Table of Young's modulus, density and band gap for a set of crystals that contain gallium

For this screening we calculated the Young's modulus, density and band gap of 15 crystals that contain gallium using PBE as implemented in the unnamed code, and the results are collected in the table.

```
crystal     structure  Young's modulus (GPa)  density (g/cm³)  band gap (eV)
BeAlGaO4       P2_1/m                 152.67            3.626            3.4
GaBP2             R3m                 186.18            3.673            0.5
GaInP2            R3m                  96.27            4.327            0.5
GaAlAs2           R3m                  99.94            4.336            0.7
ScAl2GaO6      P2_1/c                 115.43            4.340            2.6
GaCd2CuS4       I-42m                  63.33            4.504            0.5
AlGa2As3         Imm2                 100.04            4.580            0.7
Ga2Te2S            Cc                  34.41            4.662            0.8
Sc4AlGaN6        C2/m                 313.42            4.669            0.6
GaAs         wurtzite                  97.83            5.069            0.2
GaIn2SbAs2       Imm2                  67.11            5.329            0.0
Y3GaO6             R3                 152.36            5.351            4.1
GaInSe3           R-3                  43.40            5.721            0.0
GaN          P6_3/mmc                 201.94            5.948            1.2
GaInO3            R3m                 186.42            6.447            1.2
```

Among these crystals, GaInO3 has the highest density, at 6.447 g/cm³, while BeAlGaO4 has the lowest density, at 3.626 g/cm³. The density does not follow the Young's modulus in any obvious way here. The mean density is 5.456 g/cm³ among the 4 crystals that contain indium and 4.614 g/cm³ among the rest.

Keep in mind that PBE usually gives band gaps smaller than those found by measurement.